Table of effective hole mass and band gap for crystals of four elements

Using SIESTA, the effective hole mass and band gap of 10 crystals of four elements were calculated with RPBE. The results are tabulated below. All structures had previously been relaxed using PBEsol.

```
crystal            hole mass (mₑ)  band gap (eV)
HfTiGe2O6 (I4mm)             0.65           1.59
YSc2InN4 (I-4m2)             0.34           0.77
NaBi4IO6 (P6/mmm)            1.43           2.00
MgAlInO4 (R3m)               2.63           2.74
Zr2HfSiO8 (Pmmm)             2.64           1.61
CdCu2SiSe4 (I-4)             0.25           0.77
AlB3P2N2 (P3m1)              0.39           1.11
AlGaIn4P6 (P3m1)             0.26           0.73
Si2GeSnO8 (C2)               3.21           3.53
ZrSnPb2O6 (P4mm)             1.05           2.35
```

Crystals with a larger effective hole mass mostly have a larger band gap as well. An exception is seen for Zr2HfSiO8 and ZrSnPb2O6: Zr2HfSiO8 has the larger effective hole mass of the two (2.64 mₑ against 1.05 mₑ), yet its band gap is smaller (1.61 eV against 2.35 eV). Although the effective hole mass is almost equal for MgAlInO4 (2.63 mₑ) and Zr2HfSiO8 (2.64 mₑ), the band gap differs clearly, at 2.74 eV against 1.61 eV. A mean effective hole mass of 1.94 mₑ is found for the 6 crystals that contain oxygen. For the others, the mean is 0.31 mₑ. The effective hole mass ranges from 0.25 mₑ for CdCu2SiSe4 to 3.21 mₑ for Si2GeSnO8. Band gaps calculated with RPBE are usually smaller than measured ones.